We begin with a table of 15 crystals of space group P-4m2 and their elastic constant C11 and mean nearest-neighbour distance. The values come from calculations with LDA, carried out in VASP 6.6.1.

```
crystal     C11 (GPa)  mean nearest-neighbour distance (Å)
CsKMgSe2        39.47                                 2.93
HgCdSe2         83.80                                 2.62
In2SbAs         86.09                                 2.68
AlGaIn2Sb4      90.67                                 2.69
In2SbP          94.81                                 2.62
Al3InSb4        96.21                                 2.67
CdHgS2          97.31                                 2.51
Al3GaSb4       102.95                                 2.64
Al3BSb4        113.52                                 2.53
CdZnS2         116.52                                 2.36
Si2GeC         135.37                                 2.05
SiGeS4         166.83                                 2.19
GaInN2         299.69                                 2.00
TiSiC2         378.39                                 1.93
InBN2          419.21                                 1.76
```

The mean nearest-neighbour distance of CsKMgSe2, 2.93 Å, is the largest in the table, while that of InBN2, 1.76 Å, is the smallest. Crystals with a larger mean nearest-neighbour distance tend to have a lower elastic constant C11. An exception is Al3InSb4. Its mean nearest-neighbour distance (2.67 Å) is larger than that of HgCdSe2 (2.62 Å), while its elastic constant C11 (96.21 GPa) is higher than that of HgCdSe2 (83.80 GPa).